## Films that contain nitrogen: ionisation energy, electron affinity and band gap

The calculations cover 11 films that contain nitrogen. They were run with HSE06 in VASP. The table collects the resulting ionisation energy, electron affinity and band gap. The atomic positions and cells had already been relaxed with PBEsol.

```
crystal,crystal structure,film,ionisation energy (eV),electron affinity (eV),band gap (eV)
YAl4N5(100),C2/m,17.4 Å,5.8,4.7,1.110
MgSnN2(11-20),R3m,5.1 Å,5.7,4.6,1.057
InAlN2(110),I-42d,10.0 Å,6.0,3.9,2.144
Al2PN(11-20),P3m1,5.2 Å,5.9,3.6,2.312
Si2N2O(010),Cmc2_1,5.5 Å,7.3,3.2,4.049
TiSiN2O(010),Cc,8.7 Å,6.0,3.0,2.971
YScN2(110),P4/mmm,9.4 Å,3.7,2.6,1.065
ScAlN2(010),Pmmn,10.9 Å,4.6,2.3,2.292
LiMgN(101),–,"12 Å, Li at the surface",3.9,1.7,2.119
YScIn2N4(010),–,"9 Å, Y at the surface",4.0,1.7,2.286
BN(10-10),wurtzite,6.6 Å,6.5,0.9,5.550
```

A larger band gap usually means a higher ionisation energy in this table. The link is a tendency, not an exact one. An exception appears with LiMgN(101) and MgSnN2(11-20). Of the two, LiMgN(101) has the larger band gap: 2.119 eV versus 1.057 eV. Its ionisation energy, however, is lower: 3.9 eV versus 5.7 eV. For MgSnN2(11-20) and YScN2(110), the band gap nearly matches, at 1.057 eV and 1.065 eV. The ionisation energy clearly does not, at 5.7 eV and 3.7 eV. Among the crystals that contain yttrium, 3 in all, the mean band gap is 1.487 eV. Among the remaining ones it is 2.812 eV.